Films with (010) faces: surface energy and minimum direct gap

We calculated the surface energy and minimum direct gap of 15 films with (010) faces. The method was PBEsol, and the program was CP2K 2026.2.

| crystal | crystal structure | film | surface energy (J/m²) | minimum direct gap (eV) |
|---|---|---|---|---|
| V2CdO6(010) | C2/m | 5.4 Å | 0.434 | 2.7 |
| SnSiO4(010) | Cmmm | 9.7 Å | 1.315 | 1.3 |
| ZnGeN2(010) | Pna2_1 | 16.0 Å | 1.790 | 1.7 |
| GeSnO4(010) | Cmmm | 6.6 Å | 0.950 | 1.0 |
| AlIn2As2P(010) | Imm2 | 6.2 Å | 0.638 | 0.9 |
| Zn5TeSe2S2(010) | Imm2 | 8.0 Å | 0.390 | 1.6 |
| TiPdSi2(010) | Pmc2_1 | 4.8 Å | 1.505 | 0.2 |
| PdSeS(010) | P2_12_12_1 | 5.8 Å | 0.447 | 0.8 |
| Cs2HfS3(010) | P2_1/m | 7.7 Å | 0.192 | 2.7 |
| CdPbO2(010) | P2_1/m | 6.0 Å | 0.466 | 2.1 |
| Ge2SiN4(010) | P2_1/m | 6.0 Å | 2.234 | 1.4 |
| NbGaO4(010) | P2/c | 11.1 Å | 1.115 | 2.5 |
| ZrHfO4(010) | Pc | 5.2 Å | 1.396 | 3.9 |
| LaTaO4(010) | Cmc2_1 | 14.7 Å | 0.769 | 3.5 |
| NaAgH2F4(010) | C2/m | 8.8 Å | 0.239 | 2.5 |

Of all crystals listed, Ge2SiN4(010) has the highest surface energy (2.234 J/m²). Cs2HfS3(010) has the lowest surface energy (0.192 J/m²). The data give no sign of a systematic connection between minimum direct gap and surface energy. Splitting the table helps here. The 3 crystals that contain silicon average 1.685 J/m² in surface energy, and the rest average 0.736 J/m².